The table lists maximum shift of a host atom and density of states near the Fermi level for 13 germanium vacancies in crystals that contain germanium, calculated with r2SCAN in VASP.

```
crystal     crystal structure                                                      defect  max. shift of a host atom (Å)  DOS within 0.4 eV of the Fermi level (states/eV per atom)
Si2GeC                   Cmm2                  Ge vacancy (site 2 of 2), cell of 31 atoms                          1.624                                                      0.129
Si4GeC3                  Amm2                                Ge vacancy, cell of 31 atoms                          0.442                                                      0.094
Si4GeC                   P3m1                                Ge vacancy, cell of 23 atoms                          0.418                                                      0.182
HfTiSi3Ge                  Cm  Ge vacancy (next to 4 Hf, 2 Si and 2 Ti), cell of 23 atoms                          0.402                                                      0.284
Si2GeSnC2                  Cm                                Ge vacancy, cell of 35 atoms                          0.401                                                      0.098
Si4Ge3C                   R3m                  Ge vacancy (site 2 of 3), cell of 31 atoms                          0.322                                                      0.147
Ge9Sn                     R3m                  Ge vacancy (site 8 of 9), cell of 29 atoms                          0.321                                                      0.190
Ge2PbC3                  P3m1                  Ge vacancy (site 2 of 2), cell of 23 atoms                          0.295                                                      0.268
SiGeSn                   P3m1        Ge vacancy (next to 1 Ge and 3 Sn), cell of 23 atoms                          0.215                                                      0.191
W2Si3Ge                  Amm2                                Ge vacancy, cell of 35 atoms                          0.196                                                      0.290
PdPt3Si3Ge                 Pm                                Ge vacancy, cell of 31 atoms                          0.139                                                      0.226
Ti4Si3Ge                 Fmmm                                Ge vacancy, cell of 31 atoms                          0.087                                                      0.641
Pt4SiGe                  Cmmm                                Ge vacancy, cell of 23 atoms                          0.082                                                      0.315
```

The maximum shift of a host atom of the Ge vacancy in Si2GeC, 1.624 Å, is the largest in the table. That of the Ge vacancy in Pt4SiGe, 0.082 Å, is the smallest. Density of states near the Fermi level tends to be lower where maximum shift of a host atom is larger. Compare the Ge vacancy in HfTiSi3Ge and the Ge vacancy in Ge9Sn. The Ge vacancy in HfTiSi3Ge has a larger maximum shift of a host atom (0.402 Å vs 0.321 Å), but its density of states near the Fermi level is higher: 0.284 states/eV per atom vs 0.190 states/eV per atom. The 6 crystals that contain carbon have a mean maximum shift of a host atom of 0.584 Å, the rest 0.206 Å.